We calculated the minimum optical phonon frequency, Young's modulus and density of 8 crystals of space group Pmm2 using PET-OMAD-S as implemented in UPET 0.3.1, and the results are collected in the following table.

```
crystal    min. optical phonon at Γ (cm⁻¹)  Young's modulus (GPa)  density (g/cm³)
Al4BiSbP2                             50.8                     76              4.2
Ga3InSbP3                             48.6                     84              4.8
CdHgTeSe                              20.0                     35              6.9
CuAg2Sn                               67.6                     89              9.9
Ta3NbSi4                              51.6                    160              9.9
NbW3Si4                               96.6                    157             10.5
Ta5NbN6                              116.3                    492             14.1
Ta5WN6                               116.8                    494             15.4
```

The density and the minimum optical phonon frequency tend to increase together, so that crystals whose density is higher mostly show a higher minimum optical phonon frequency. Not all pairs follow the trend. For CdHgTeSe, the density is higher than for Al4BiSbP2 (6.9 g/cm³ against 4.2 g/cm³), while the minimum optical phonon frequency of CdHgTeSe (20.0 cm⁻¹) is lower than that of Al4BiSbP2 (50.8 cm⁻¹). Among the crystals in the table, Ta5WN6 has the highest density (15.4 g/cm³), whereas Al4BiSbP2 has the lowest (4.2 g/cm³).